# Computed formation energy and mean nearest-neighbour distance of crystals of space group Pm

The following 15 crystals of space group Pm were calculated with PET-OMAD-S in UPET. The table gives their formation energy and mean nearest-neighbour distance. The column for mean atomic mass is derived from the formula of each crystal and involves no calculation.

| crystal | formation energy (eV/atom) | mean atomic mass (u) | mean nearest-neighbour distance (Å) |
|---|---|---|---|
| Al2GaBN4 | -1.036 | 23.8 | 1.737 |
| V3In3N8 | -0.329 | 43.5 | 1.864 |
| SiGe | 0.012 | 50.4 | 2.379 |
| HfTi3Si4 | -0.854 | 54.3 | 2.491 |
| Ti3WSi4 | -0.684 | 55.0 | 2.464 |
| SiGe10Sn | 0.025 | 72.8 | 2.449 |
| AlIn3As2P2 | -0.268 | 72.9 | 2.486 |
| Ge5Sn2C | 0.504 | 76.6 | 2.341 |
| Al2Ga2Sb3As | -0.172 | 79.2 | 2.557 |
| TaNbSbPS2 | -0.752 | 81.8 | 2.484 |
| Cu5AgSn2 | 0.008 | 82.9 | 2.631 |
| GaInAs2 | -0.234 | 83.6 | 2.509 |
| Li2YSbTe3Se | -0.956 | 85.8 | 2.798 |
| AlGaIn2Sb3As | -0.113 | 95.8 | 2.632 |
| TaNb3BiAsP2 | -0.574 | 100.7 | 2.572 |

Sorting by formation energy does not produce any recognizable order in the mean atomic mass. Across the table, Ge5Sn2C is at the top end of the formation energy range with 0.504 eV/atom, and Al2GaBN4 is at the bottom end with -1.036 eV/atom. Crystals that contain germanium, 3 in total, average 0.180 eV/atom in formation energy, compared with -0.497 eV/atom for the remaining ones.